The table collects TPSS results from Quantum ESPRESSO for the minimum direct gaps of 8 crystals of space group Cm that contain oxygen. We use crystal structures that were previously relaxed with r2SCAN. Only the mean atomic mass derives from the formula itself, not from the calculations.

```
crystal     minimum direct gap (eV)  mean atomic mass (u)
ZnSiO3                         1.14                    28
LaYSc2O6                       3.59                    41
MgZnO2                         2.12                    30
BaSrTi2O6                      2.51                    42
Zr3Hf3N4O6                     3.13                    60
Ta2O5                          3.36                    63
K2TaNbO6                       2.56                    45
MgSiO3                         1.86                    20
```

The largest minimum direct gap belongs to LaYSc2O6, with 3.59 eV. At the other end, the minimum direct gap of ZnSiO3 is smallest, with 1.14 eV. In most cases, the crystal with the higher mean atomic mass also has the larger minimum direct gap. Compared with LaYSc2O6, Zr3Hf3N4O6 has a higher mean atomic mass (60 u against 41 u) but a smaller minimum direct gap (3.13 eV against 3.59 eV), contrary to the trend.